Ionisation energy, minimum direct gap and electron affinity for a set of films that contain arsenic

The calculations used PW91 in VASP and cover 8 films that contain arsenic. For each, the table gives the ionisation energy, minimum direct gap and electron affinity. All structures were first relaxed with PBEsol, a method other than the one used here.

```
crystal,crystal structure,film,ionisation energy (eV),minimum direct gap (eV),electron affinity (eV)
GaInAs2(11-20),R3m,6.2 Å,4.978,0.68,4.66
GaIn2As3(100),I-4m2,6.3 Å,4.885,0.76,4.63
Al6SbAs3P2(10-10),P31m,6.0 Å,5.398,1.13,4.51
Al2AsP(11-20),R3m,17.7 Å,5.509,1.45,4.51
InAs(110),zinc blende,10.8 Å,4.887,0.67,4.22
CdAs(010),Pbca,11.7 Å,4.659,0.54,4.17
Ga5Sb2As2P(11-20),R3m,8.2 Å,4.832,1.08,4.04
In3SbAsP(010),Imm2,8.7 Å,4.713,0.68,4.03
```

A higher ionisation energy generally goes with a larger electron affinity, although not in every case. The tendency does not hold for Al2AsP(11-20) and GaInAs2(11-20). Although Al2AsP(11-20) has a higher ionisation energy, 5.509 eV compared with 4.978 eV, its electron affinity of 4.51 eV is smaller than the 4.66 eV of GaInAs2(11-20). For the 3 crystals that contain antimony, the mean electron affinity is 4.19 eV. The remaining crystals average 4.44 eV. The electron affinity is largest for GaInAs2(11-20) and smallest for In3SbAsP(010).